For 12 crystals of space group R3m we computed the lattice parameter a and minimum direct gap with revPBE in SIESTA, and the results are collected in the table. The mean atomic mass in the table is not a result of the calculations but follows directly from the formula.

| crystal | a (Å) | mean atomic mass (u) | minimum direct gap (eV) |
|---|---|---|---|
| ZrSi3O8 | 5.51 | 25.29 | 4.890 |
| HfSi3O8 | 5.50 | 32.56 | 4.850 |
| Si3GeO8 | 5.40 | 23.74 | 4.431 |
| TiSi3O8 | 5.44 | 21.68 | 4.226 |
| NaNbO3 | 5.67 | 32.78 | 3.276 |
| Si3SnO8 | 5.50 | 27.58 | 2.715 |
| LaCuNCl | 4.06 | 62.98 | 2.317 |
| Al6GaP7 | 3.92 | 32.03 | 2.212 |
| LaCuPCl | 4.60 | 67.22 | 2.105 |
| Al3Ga2As3P2 | 4.03 | 50.71 | 1.038 |
| Zn5Te2Se2S | 4.19 | 77.21 | 0.606 |
| SnPbTeS | 4.45 | 121.39 | 0.519 |

The minimum direct gap spans the range from 0.519 eV for SnPbTeS to 4.890 eV for ZrSi3O8. If you compare two crystals from the table, the one with the higher mean atomic mass usually has the smaller minimum direct gap. Compare ZrSi3O8 with TiSi3O8. Although ZrSi3O8 has a higher mean atomic mass (25.29 u versus 21.68 u), its minimum direct gap is larger (4.890 eV versus 4.226 eV). The series TiSi3O8 4.226 eV, ZrSi3O8 4.890 eV, HfSi3O8 4.850 eV replaces one element by the one below it in its group, yet the minimum direct gap goes up at some steps and down at others.